This covers 8 tin vacancies. The maximum shift of a host atom and gap between filled and empty levels in the table were all obtained from PBE+D3(BJ) calculations in the unnamed plane-wave code.

| crystal | crystal structure | defect | max. shift of a host atom (Å) | gap between filled and empty levels (eV) |
|---|---|---|---|---|
| MgSn5O6 | Cm | Sn vacancy (site 5 of 5), cell of 35 atoms | 0.3 | 0.000 |
| Zr2Sn2Se5S3 | Cm | Sn vacancy (next to 1 S and 5 Se), cell of 23 atoms | 1.1 | 0.000 |
| PtSnS4 | P2/m | Sn vacancy, cell of 23 atoms | 0.6 | 0.068 |
| ZnSn3O4 | P-1 | Sn vacancy (site 3 of 3), cell of 31 atoms | 0.6 | 0.203 |
| SnS2 | CdI2 type | Sn vacancy, +1.6% biaxial strain in the (0001) plane, cell of 26 atoms | 0.7 | 0.400 |
| HfSnSe2S2 | P3m1 | Sn vacancy, cell of 23 atoms | 1.7 | 0.597 |
| Sn2SeS3 | Cm | Sn vacancy (next to 5 S and 1 Se), +0.75% biaxial strain in the (100) plane, cell of 35 atoms | 1.1 | 0.607 |
| SnPbO3 | Cmcm | Sn vacancy, cell of 29 atoms | 1.2 | 0.642 |

Going up in gap between filled and empty levels, the maximum shift of a host atom mostly goes up as well: a larger gap between filled and empty levels tends to come with a larger maximum shift of a host atom. It doesn't hold for the Sn vacancy in ZnSn3O4 and the Sn vacancy in Zr2Sn2Se5S3. With 0.203 eV against 0.000 eV, the Sn vacancy in ZnSn3O4 has the larger gap between filled and empty levels of the two, yet its maximum shift of a host atom (0.6 Å) is smaller than that of the Sn vacancy in Zr2Sn2Se5S3 (1.1 Å). Of all the crystals listed, the Sn vacancy in HfSnSe2S2 has the largest maximum shift of a host atom and the Sn vacancy in MgSn5O6 the smallest maximum shift of a host atom: 1.7 Å and 0.3 Å, respectively. Averaged over the 3 crystals that contain selenium, the maximum shift of a host atom is 1.3 Å, compared with 0.7 Å for the others.